Crystals of space group P2_1: calculated effective hole mass and band gap

For 9 crystals of space group P2_1, the effective hole mass and band gap were calculated with r2SCAN in GPAW 26.7.0 and are given in the table. The mean atomic mass follows from the chemical formula alone.

| crystal | hole mass (mₑ) | band gap (eV) | mean atomic mass (u) |
|---|---|---|---|
| Ge2PN3 | 0.56 | 1.07 | 36.4 |
| YNbO4 | 1.84 | 3.38 | 41.0 |
| Rb2B2SeS5 | 1.48 | 2.43 | 43.2 |
| LiAgGeS3 | 1.65 | 2.03 | 47.3 |
| NaAgGeS3 | 1.26 | 1.85 | 49.9 |
| VPb2Se2ClO8 | 3.76 | 1.53 | 56.2 |
| Ge4SnC | 0.17 | 0.69 | 70.2 |
| In4TeS3 | 0.70 | 1.48 | 85.4 |
| ZnCd3Se4 | 0.28 | 1.20 | 89.8 |

The effective hole mass ranges from 0.17 mₑ for Ge4SnC to 3.76 mₑ for VPb2Se2ClO8. The effective hole mass and the band gap tend to rise together across the table. VPb2Se2ClO8 has a larger effective hole mass than Rb2B2SeS5, 3.76 mₑ against 1.48 mₑ. Its band gap is nevertheless smaller, 1.53 eV against 2.43 eV.